## Density of states near the Fermi level and mean nearest-neighbour distance of crystals of three elements

Using SIESTA with LDA, we calculated the density of states near the Fermi level and mean nearest-neighbour distance for 8 crystals of three elements. The table shows what came out.

| crystal | structure | DOS within 0.2 eV of the Fermi level (states/eV per atom) | mean nearest-neighbour distance (Å) |
|---|---|---|---|
| VMoN2 | P-6m2 | 0.51 | 2.080 |
| Ga2PN | P-6m2 | 0.06 | 2.105 |
| Hf2Mo3N5 | I4/mmm | 0.45 | 2.125 |
| MoSnS4 | P-4m2 | 0.80 | 2.529 |
| LiGa2Ir | Heusler | 0.39 | 2.593 |
| InTlP2 | P4/mmm | 0.37 | 2.653 |
| Hg2TeS | Pmmn | 0.41 | 2.734 |
| BaSn2Sb2 | P-3m1 | 0.59 | 3.046 |

In this table the density of states near the Fermi level and the mean nearest-neighbour distance are not related in any clear way. Averaged over the 3 crystals that contain molybdenum, the density of states near the Fermi level is 0.59 states/eV per atom. For the rest it is 0.36 states/eV per atom.